Listed here are 8 crystals of space group Im-3m with their Young's modulus, mean nearest-neighbour distance and Debye temperature, as calculated with PET-OMAD-S in UPET.

| crystal | Young's modulus (GPa) | mean nearest-neighbour distance (Å) | elastic Debye temperature (K) |
|---|---|---|---|
| Re3MoO12 | 328 | 1.87 | 617.9 |
| Al3Ru4Si | 285 | 2.56 | 518.3 |
| Al3Ru4Ge | 268 | 2.57 | 483.8 |
| Ti4BeRu3 | 221 | 2.62 | 465.2 |
| AlGa3Ir4 | 214 | 2.61 | 319.5 |
| Sc3ZrRu4 | 157 | 2.75 | 356.4 |
| Mg4AuRh3 | 138 | 2.70 | 339.8 |
| InSb7 | 41 | 3.23 | 156.6 |

Of the crystals listed, InSb7 has the largest mean nearest-neighbour distance, 3.23 Å, and Re3MoO12 the smallest, 1.87 Å. Where one crystal has a larger mean nearest-neighbour distance than another, its Young's modulus is usually lower. Compare Ti4BeRu3 and AlGa3Ir4. Although the mean nearest-neighbour distance of Ti4BeRu3 (2.62 Å) is larger than that of AlGa3Ir4 (2.61 Å), the Young's modulus of Ti4BeRu3 (221 GPa) is higher than that of AlGa3Ir4 (214 GPa).